Transverse speed of sound and minimum direct gap in crystals that contain tellurium

Here are 10 crystals that contain tellurium, each with its transverse speed of sound and minimum direct gap. None of these numbers is measured. They come from PBEsol calculations that I ran in GPAW.

```
crystal     structure  transverse speed of sound (km/s)  minimum direct gap (eV)
WTeO6          P4/mmm                               4.6                     1.13
Be4Te3Se        P-4m2                               2.9                     1.74
ZnBeTeS            Cm                               2.8                     1.79
Ga2Cu2TeS3         C2                               2.6                     0.52
Ca4Te3Se        Pm-3m                               2.5                     1.48
Zn3Te2S         I-4m2                               2.2                     1.04
GeSnTeSe          R3m                               2.2                     0.23
LiYTe2           R-3m                               2.1                     1.97
MgHg2Te3        I-4m2                               1.4                     0.20
RbK3Na4Te4      P-43m                               1.4                     2.04
```

In this table I find no clear connection between the transverse speed of sound and the minimum direct gap.